Crystals that contain calcium, calculated minimum direct gaps

For 14 crystals that contain calcium, the minimum direct gaps were calculated with PBEsol using VASP 6.6.1. The results are given below. The crystal structures had been relaxed beforehand with PBE. The column of mean atomic mass follows from composition alone.

| crystal | structure | mean atomic mass (u) | minimum direct gap (eV) |
|---|---|---|---|
| SrCa2F6 | I4/mmm | 31.3 | 6.879 |
| CaMgZn2O4 | P-42m | 32.4 | 1.902 |
| Ca2MgZn3O6 | R3 | 33.0 | 1.622 |
| CaGe2O5 | P-1 | 33.2 | 2.376 |
| Ca2TiSnO6 | P4/mmm | 34.3 | 2.357 |
| SrCaTiSnO6 | I-4 | 39.0 | 2.851 |
| CaSnO3 | R-3 | 41.4 | 3.127 |
| CaHfO2F2 | R3m | 48.1 | 4.465 |
| Ba7CaZr8O24 | Pm-3m | 52.9 | 3.070 |
| SrCaHf2O6 | Pmm2 | 58.1 | 3.990 |
| BaCaHf2O6 | P4/mmm | 63.0 | 3.575 |
| Ba7CaHf8O24 | Pm-3m | 70.3 | 3.447 |
| CaPt3PbO8 | R3m | 73.9 | 0.642 |
| CaMg2HgSe4 | R3m | 75.6 | 0.972 |

- SrCa2F6 shows the largest minimum direct gap, 6.879 eV, while CaPt3PbO8 shows the smallest minimum direct gap, 0.642 eV.
- No consistent relation between the minimum direct gap and the mean atomic mass is apparent here.
- Averaged over the 3 crystals that contain strontium, the minimum direct gap is 4.573 eV, against 2.505 eV for the rest.